## Density of states near the Fermi level and work function of films with (11-20) faces

The density of states near the Fermi level and work function shown for these 10 films with (11-20) faces come from LDA calculations run in GPAW. The geometries used here had been relaxed with PBE.

```
crystal,crystal structure,film,DOS within 0.2 eV of the Fermi level (states/eV per atom),work function (eV)
SrCaMg2(11-20),–,"7 Å, Sr at the surface",1.03,2.5
AuPdSn2(11-20),P-3m1,6.3 Å,0.45,4.5
PdTeSe(11-20),P3m1,9.8 Å,0.31,4.9
Bi(11-20),R-3m,13.7 Å,0.32,4.3
RuMo(11-20),WC type,8.3 Å,1.03,4.5
SrAlGe(11-20),P-6m2,10.8 Å,0.43,3.9
MoC(11-20),WC type,8.7 Å,0.48,4.6
PdTe(11-20),NiAs type,6.3 Å,0.46,5.0
Na6SiTe(11-20),P-6m2,8.0 Å,0.45,3.1
TiMnSb2(11-20),P-3m1,8.0 Å,0.80,4.7
```

The work function does not follow the density of states near the Fermi level in any clear way here. The 3 crystals that contain palladium have a mean density of states near the Fermi level of 0.41 states/eV per atom. The others average 0.65 states/eV per atom.